**Calculated elastic constant C13 and elastic constant C11 for crystals that contain arsenic**

The table below lists the elastic constant C13 and elastic constant C11 of 10 crystals that contain arsenic, all calculated with PET-MAD-S 1.6 in UPET 0.3.1.

```
crystal             C13 (GPa)  C11 (GPa)
LuWAs3 (R-3c)            71.2        151
Al3B2AsN6 (P3m1)         64.4        260
Ga2SbAs (P-4m2)          40.0        109
Al5SbAsP3 (R3m)          36.1        127
AlGa2As2P (P3m1)         32.3        134
GaIn4Sb2As3 (R3m)        29.7         83
Zn2AsI (R-3m)            22.4         93
Li4CuAsF3 (P6/mmm)       22.2         69
KSn2As2 (R-3m)           17.5         68
TiTl2As2S6 (P-3)         13.1         82
```

For elastic constant C13, the extremes are LuWAs3 at 71.2 GPa and TiTl2As2S6 at 13.1 GPa, the former being the highest and the latter the lowest in the set. Elastic constant C11 and elastic constant C13 broadly go together here: a higher elastic constant C11 usually comes with a higher elastic constant C13. Compare AlGa2As2P and Ga2SbAs. Although AlGa2As2P has the higher elastic constant C11 (134 GPa, with 109 GPa for Ga2SbAs), its elastic constant C13 is lower, at 32.3 GPa against 40.0 GPa.